For 19 crystals that contain zirconium, the mean nearest-neighbour distance and density were calculated with r2SCAN in the unnamed code. The results are given in the following table. Unlike the other columns, the mean atomic mass derives from the chemical formula alone.

```
crystal,mean atomic mass (u),mean nearest-neighbour distance (Å),density (g/cm³)
CaZrO3 (cubic perovskite),35.9,2.23,4.283
ZrP2S6 (P4_2/m),38.4,2.08,2.601
ZrO2 (Pbca),41.1,2.06,5.109
ZrTi2VSi4 (Pmmm),43.8,2.58,4.884
Zr2HfTiO8 (I-4),44.7,1.97,6.741
Zr3VC4 (Cmmm),46.6,2.25,6.439
Zr3TiS8 (Pmm2),48.2,2.44,3.287
ZrTiSi3Ge (C222),49.3,2.62,5.194
ZrHfTi2S8 (Pmm2),51.8,2.41,3.684
ZrHfO4 (C2/m),55.6,2.06,6.512
ZrTi2WSi4 (I-4m2),60.4,2.54,5.936
Zr2N (CdI2 type),65.5,2.28,6.623
ZrCoAs (P-42m),75.0,2.53,7.316
Zr2Se3S (P2_1),75.2,2.66,5.481
Zr3Ta3Al2C4 (P3m1),76.5,2.36,8.749
ZrHfPb2O6 (Pmm2),78.0,2.13,8.959
ZrTaV4 (I2_12_12_1),79.3,2.63,8.396
Zr2HfNbW4Si8 (Pm),88.4,2.55,9.497
ZrPdSn (half-Heusler),105.5,2.75,8.178
```

- The density ranges from 2.601 g/cm³ for ZrP2S6 to 9.497 g/cm³ for Zr2HfNbW4Si8.
- As a rule, though not without exceptions, the crystals with the higher density are also those with the higher mean atomic mass.
- The tendency is not followed by Zr2HfTiO8 and Zr2Se3S. Here Zr2HfTiO8 has the higher density, 6.741 g/cm³ compared with 5.481 g/cm³, while its mean atomic mass of 44.7 u is lower than the value of 75.2 u for Zr2Se3S.
- Density is mean atomic mass over volume per atom, so Zr2Se3S can be less dense than Zr2HfTiO8 while having heavier atoms. Its volume per atom of 22.79 Å³, against 11.02 Å³ for Zr2HfTiO8, explains the difference.
- Separating the 4 crystals that contain sulfur from the rest gives mean densities of 3.763 g/cm³ and 6.854 g/cm³, respectively.